Below are 11 films that contain cobalt with their work function and net spin moment per atom. The values were calculated with revPBE, using SIESTA. The geometries come from a prior relaxation with PBEsol.

```json
[
  {"crystal": "ZrTiCoSi2(100)", "crystal structure": "I-4m2", "film": "5.6 Å", "work function (eV)": 3.517, "net moment per atom (μB)": 0.2},
  {"crystal": "CoCu3Ag(010)", "crystal structure": "Imm2", "film": "7.2 Å", "work function (eV)": 4.076, "net moment per atom (μB)": 0.3},
  {"crystal": "AlCo(10-10)", "crystal structure": "R-3m", "film": "3.9 Å", "work function (eV)": 3.931, "net moment per atom (μB)": 0.4},
  {"crystal": "CoCu2(110)", "crystal structure": "I4/mmm", "film": "5.2 Å", "work function (eV)": 4.286, "net moment per atom (μB)": 0.6},
  {"crystal": "CoCuPt2(110)", "crystal structure": "Pmmm", "film": "8.6 Å", "work function (eV)": 4.885, "net moment per atom (μB)": 0.7},
  {"crystal": "AlCo2Pt(110)", "crystal structure": "Pmmm", "film": "8.5 Å", "work function (eV)": 4.586, "net moment per atom (μB)": 0.8},
  {"crystal": "CoNiPd(11-20)", "crystal structure": "P3m1", "film": "3.9 Å", "work function (eV)": 4.062, "net moment per atom (μB)": 1.0},
  {"crystal": "FeCoO2(110)", "crystal structure": "P4/mmm", "film": "8.5 Å", "work function (eV)": 3.801, "net moment per atom (μB)": 1.7},
  {"crystal": "FeCoNi(100)", "crystal structure": "I4mm", "film": "3.7 Å", "work function (eV)": 3.662, "net moment per atom (μB)": 1.8},
  {"crystal": "FeCo4(110)", "crystal structure": "I4/mmm", "film": "5.2 Å", "work function (eV)": 4.223, "net moment per atom (μB)": 2.0},
  {"crystal": "Fe2CoPd(110)", "crystal structure": "P4/mmm", "film": "5.7 Å", "work function (eV)": 4.401, "net moment per atom (μB)": 2.0}
]
```

Split the table by whether the crystals contain iron: the 4 that do average 1.9 μB in net spin moment per atom, the others 0.6 μB. Sorting by net spin moment per atom does not sort the work function in any recognizable way.